Results for crystals of space group Fm-3m: net spin moment per atom and band gap

For 10 crystals of space group Fm-3m, the table lists net spin moment per atom and band gap. These are calculated values, obtained with r2SCAN in GPAW. Bear in mind that the structures were relaxed with a different method, PBE, before these runs. The mean atomic mass follows from the formula alone and needs no calculation of this kind.

```
crystal    mean atomic mass (u)  net moment per atom (μB)  band gap (eV)
K2NaFeF6                   27.1                       0.5            2.9
TiNiF6                     27.6                       0.2            2.9
ZrNiF6                     33.0                       0.2            3.3
Rb2NaFeF6                  36.4                       0.5            2.9
Cs2NaFeF6                  45.9                       0.5            2.9
Mn3Al                      47.9                       1.5            0.0
AlFe3                      48.6                       1.8            0.0
La2MnCoO6                  48.8                       0.6            0.0
Sr2ZnReO6                  52.3                       0.1            0.0
Sr2CdReO6                  57.0                       0.1            0.0
```

I can't see any clear relation between net spin moment per atom and band gap in this table.